### Electron affinity and minimum direct gap of films that contain magnesium

The electron affinity and minimum direct gap of 13 films that contain magnesium were calculated with PBE in CP2K 2026.2 and are listed below. Before these calculations, the structures had been relaxed with PBEsol.

```
crystal              crystal structure                     film  electron affinity (eV)  minimum direct gap (eV)
BaMgGe(100)                     P4/nmm                    4.6 Å                   1.761                     0.39
CaMgSi(001)                       Pnma                    4.1 Å                   2.140                     0.56
Mg3NiC4(010)                      Immm                    8.6 Å                   3.735                     0.56
MgSnS2(001)                          –  10 Å, Sn at the surface                   3.595                     0.69
Li3Mg4CuN4(101)                      –  12 Å, Cu at the surface                   2.239                     1.25
MgZnCdO3(010)                       Cm                    6.6 Å                   4.199                     1.53
Mg3Cd2O5(010)                     Immm                    4.4 Å                   3.413                     1.73
Mg5Zn5Se6O4(11-20)                   –   10 Å, O at the surface                   3.607                     1.78
Mg3Zn5Ge2O10(11-20)                  –   8 Å, Ge at the surface                   3.494                     2.33
Mg5Se2S3(010)                       Cm                    6.1 Å                   3.130                     2.82
Mg2SnO4(010)                      Pbam                    4.9 Å                   3.401                     3.06
Mg2OsH6(111)                     Fm-3m                   15.3 Å                   1.967                     3.31
ScAlMgO4(11-20)                    R3m                    4.9 Å                   1.931                     3.46
```

There is no clear relation between the electron affinity and the minimum direct gap of these crystals. The minimum direct gap is largest for ScAlMgO4(11-20) (3.46 eV) and smallest for BaMgGe(100) (0.39 eV).